We calculated the mean nearest-neighbour distance and ionisation energy of 11 sheets that contain cadmium with PBE, using Quantum ESPRESSO 7.5, and collected the results in the table below.

<table>
<tr><th>crystal</th><th>mean nearest-neighbour distance (Å)</th><th>ionisation energy (eV)</th></tr>
<tr><td>CdF2</td><td>2.28</td><td>8.8</td></tr>
<tr><td>ZnCdCl4</td><td>2.53</td><td>7.9</td></tr>
<tr><td>Zn2CdHgCl8</td><td>2.53</td><td>7.6</td></tr>
<tr><td>MgCdCl4</td><td>2.56</td><td>8.0</td></tr>
<tr><td>CdCl2</td><td>2.67</td><td>8.0</td></tr>
<tr><td>CaCdCl4</td><td>2.70</td><td>8.1</td></tr>
<tr><td>CdBr2</td><td>2.82</td><td>7.3</td></tr>
<tr><td>Mg3CdI8</td><td>2.96</td><td>6.4</td></tr>
<tr><td>MgCdI4</td><td>2.97</td><td>6.4</td></tr>
<tr><td>MgCd3I8</td><td>2.99</td><td>6.4</td></tr>
<tr><td>CdI2</td><td>3.04</td><td>6.4</td></tr>
</table>

As a rule of thumb for this table, the higher the ionisation energy, the smaller the mean nearest-neighbour distance, although the trend is not strict. One exception is CaCdCl4 compared with Zn2CdHgCl8: CaCdCl4 has the higher ionisation energy of the two (8.1 eV against 7.6 eV), yet its mean nearest-neighbour distance is larger (2.70 Å against 2.53 Å). The mean nearest-neighbour distance is largest for CdI2 (3.04 Å) and smallest for CdF2 (2.28 Å).